Density and volume per atom of crystals that contain ruthenium

Each row of the table is one of 9 crystals that contain ruthenium. The columns give the density and volume per atom. These are results of PBEsol calculations in GPAW.

```
crystal             density (g/cm³)  volume per atom (Å³)
LaRu3Si2 (P6/mmm)              8.42                 16.38
Al6Cu2Ru (Cmmm)                4.46                 16.15
Ti2RuSeS2 (C2)                 6.28                 14.97
RuSi2 (fluorite)               5.83                 14.94
Ti2Al3RhRu4 (P4mm)             8.32                 13.64
RuOs (WC type)                17.83                 13.57
RhRu2 (P-3m1)                 12.58                 13.43
AlGaIrRu (P4mm)               12.07                 13.42
LiCrRu2 (Heusler)              9.04                 11.99
```

RuOs has the highest density, with 17.83 g/cm³. Al6Cu2Ru has the lowest, with 4.46 g/cm³. Compare the density with the volume per atom. Where the density is higher, the volume per atom tends to be smaller. The tendency does not hold for LaRu3Si2 and RuSi2. The density of LaRu3Si2 is 8.42 g/cm³, that of RuSi2 is 5.83 g/cm³. The volume per atom of LaRu3Si2 is 16.38 Å³, that of RuSi2 is 14.94 Å³, so it is larger for LaRu3Si2. The atoms of LaRu3Si2 take up more room than those of RuSi2. Yet LaRu3Si2 has the higher density. The reason is the mean atomic mass: 83 u for LaRu3Si2, 52 u for RuSi2. The heavier atoms more than make up for the extra volume.

Whether all of these crystals can be made is not answered by such calculations. Some of them have only been studied on paper.